## Table of transverse speed of sound, elastic constant C12 and formation energy for crystals of space group I4mm

This table holds calculated transverse speed of sound, elastic constant C12 and formation energy for 15 crystals of space group I4mm. I ran the calculations in the unnamed code at the r2SCAN level.

| crystal | transverse speed of sound (km/s) | C12 (GPa) | formation energy (eV/atom) |
|---|---|---|---|
| TaWGe | 2.360 | 167 | 0.07 |
| NbVMo | 1.657 | 148 | -0.07 |
| TiWGe | 3.099 | 138 | -0.21 |
| TiAlAg | 3.185 | 77 | -0.22 |
| TiAlCu | 3.613 | 106 | -0.32 |
| Ta2V2Si4As3P | 3.764 | 52 | -0.50 |
| Nb2V2Si4As3P | 4.170 | 50 | -0.55 |
| Ti2V2Si4As3P | 4.588 | 36 | -0.56 |
| SrPdGe3 | 2.248 | 59 | -0.56 |
| TiAlRu | 3.737 | 106 | -0.68 |
| LaGa3Rh | 2.062 | 53 | -0.77 |
| HfTi2C2N | 5.030 | 131 | -1.34 |
| BaSr2CaSb2O | 2.278 | 22 | -1.81 |
| BaSr3Sb2O | 2.341 | 24 | -1.85 |
| BaCa3Sb2O | 2.467 | 29 | -1.87 |

The elastic constant C12 ranges from 22 GPa for BaSr2CaSb2O to 167 GPa for TaWGe. In most pairs of crystals, the one with the higher formation energy also has the higher elastic constant C12. One deviation concerns Ta2V2Si4As3P and HfTi2C2N: with -0.50 eV/atom against -1.34 eV/atom, Ta2V2Si4As3P has the higher formation energy, yet its elastic constant C12, 52 GPa, is lower than the 131 GPa of HfTi2C2N. I split the table into the 3 crystals that contain barium and the others. The mean elastic constant C12 is 25 GPa for the first group and 94 GPa for the second.